I calculated the defect formation energy and maximum shift of a host atom of 10 indium interstitials with PBE, using VASP, and put the results in the table below.

| crystal | crystal structure | defect | defect formation energy (eV) | max. shift of a host atom (Å) |
|---|---|---|---|---|
| NaSrIn3P4 | P-43m | In interstitial, cell of 37 atoms | 0.92 | 1.639 |
| In5SbP4 | R3m | In interstitial, cell of 31 atoms | 2.16 | 0.289 |
| In5SbAsP3 | R3m | In interstitial, cell of 31 atoms | 2.03 | 0.291 |
| GaIn2N3 | P3m1 | In interstitial, cell of 37 atoms | 4.55 | 1.994 |
| GaIn2Sb2As | P3m1 | In interstitial, cell of 25 atoms | 1.24 | 2.667 |
| Al2InP3 | P3m1 | In interstitial, cell of 25 atoms | 4.25 | 1.494 |
| InAlN2 | Pmn2_1 | In interstitial, cell of 33 atoms | 7.54 | 1.339 |
| In2CdO4 | spinel | In interstitial, cell of 29 atoms | 3.32 | 1.567 |
| GaIn5N6 | P3m1 | In interstitial, cell of 37 atoms | 4.08 | 1.490 |
| ScAlIn2O6 | Cm | In interstitial, cell of 31 atoms | 3.34 | 0.920 |

For these entries the defect formation energy and the maximum shift of a host atom look unrelated, at least without a clear trend one way or the other. The defect formation energy ranges from 0.92 eV for the In interstitial in NaSrIn3P4 up to 7.54 eV for the In interstitial in InAlN2. The defect energies are for neutral defects, with atoms exchanged with the pure elements.